# Minimum direct gap and electron affinity in films with (11-20) faces, calculated values

Below are 11 films with (11-20) faces. For each, the table gives minimum direct gap and electron affinity as calculated with PBEsol in Quantum ESPRESSO.

| crystal | crystal structure | film | minimum direct gap (eV) | electron affinity (eV) |
|---|---|---|---|---|
| MgZnCd2S4(11-20) | P3m1 | 6.0 Å | 2.4 | 3.733 |
| GaIn4As5(11-20) | R3m | 6.4 Å | 0.7 | 4.595 |
| B10As2P3N5(11-20) | – | 7 Å, As at the surface | 0.8 | 4.632 |
| CdHgTeS(11-20) | P3m1 | 4.4 Å | 1.8 | 3.765 |
| GaInSb2(11-20) | R3m | 4.5 Å | 1.3 | 3.836 |
| LiAg2BrCl2(11-20) | P3m1 | 3.8 Å | 2.6 | 3.662 |
| Al4GaP5(11-20) | R3m | 7.7 Å | 1.5 | 4.449 |
| Cd2TeSe(11-20) | R3m | 8.9 Å | 1.3 | 4.160 |
| CdSiN2(11-20) | R3m | 7.8 Å | 0.6 | 4.649 |
| HgCdTe2(11-20) | R3m | 4.6 Å | 1.6 | 3.585 |
| SiGe3(11-20) | P3m1 | 7.9 Å, H-capped | 1.7 | 3.331 |

The largest minimum direct gap is that of LiAg2BrCl2(11-20), at 2.6 eV. The smallest minimum direct gap is that of CdSiN2(11-20), at 0.6 eV. There is a tendency here. Crystals with a larger electron affinity usually have a smaller minimum direct gap. MgZnCd2S4(11-20) goes against this: its electron affinity is larger than that of HgCdTe2(11-20) (3.733 eV against 3.585 eV), yet its minimum direct gap is larger (2.4 eV against 1.6 eV).